## Elastic constant C44, mean nearest-neighbour distance and density of states near the Fermi level of elemental crystals

The table holds calculated elastic constant C44, mean nearest-neighbour distance and density of states near the Fermi level. It covers 10 elemental crystals. The calculations used PBEsol in VASP.

```
crystal  structure  C44 (GPa)  mean nearest-neighbour distance (Å)  DOS within 0.2 eV of the Fermi level (states/eV per atom)
Sc             bcc       32.9                                 3.14                                                       2.52
Rb             hcp        0.9                                 4.94                                                       0.89
Pb         diamond       13.5                                 2.99                                                       0.28
Mg            R-3m       18.3                                 3.17                                                       0.39
Fe             hcp      185.6                                 2.38                                                       1.20
Mg             fcc       25.2                                 3.18                                                       0.46
K              fcc        2.8                                 4.65                                                       0.76
Cd          I4/mmm       30.1                                 2.91                                                       0.30
K              hcp        1.1                                 4.61                                                       0.75
Li            R-3m        5.1                                 3.04                                                       0.50
```

The mean nearest-neighbour distance and the elastic constant C44 tend to move in opposite directions. A larger mean nearest-neighbour distance usually comes with a lower elastic constant C44. An exception: Mg (fcc) has a larger mean nearest-neighbour distance than Li (3.18 Å against 3.04 Å). Its elastic constant C44 is higher all the same (25.2 GPa against 5.1 GPa). The elastic constant C44 is highest for Fe, 185.6 GPa, and lowest for Rb, 0.9 GPa.